The table below collects the calculated densities of states near the Fermi level of 11 crystals of space group P-6m2 that contain nitrogen, obtained with LDA in SIESTA. Prior to the calculations, r2SCAN was used to relax the crystal structures. Only the mean atomic mass was not calculated, since it follows directly from the formula.

| crystal | DOS within 0.2 eV of the Fermi level (states/eV per atom) | mean atomic mass (u) |
|---|---|---|
| Zr3W2N5 | 0.263 | 71 |
| ZrHfN2 | 0.268 | 74 |
| ZrTiN2 | 0.287 | 42 |
| Zr2W3N5 | 0.295 | 80 |
| Ti2W3N5 | 0.313 | 72 |
| ZrNbN2 | 0.377 | 53 |
| V2W3N5 | 0.433 | 72 |
| Ti4AlSiN2 | 0.459 | 34 |
| W3Mo2N5 | 0.569 | 81 |
| Cr3W2N5 | 0.774 | 59 |
| AlMo4SiN2 | 0.935 | 58 |

Here the mean atomic mass and the density of states near the Fermi level appear to vary independently of each other. Among the 5 crystals that contain zirconium, the mean density of states near the Fermi level is 0.298 states/eV per atom, compared with 0.581 states/eV per atom for the remaining ones.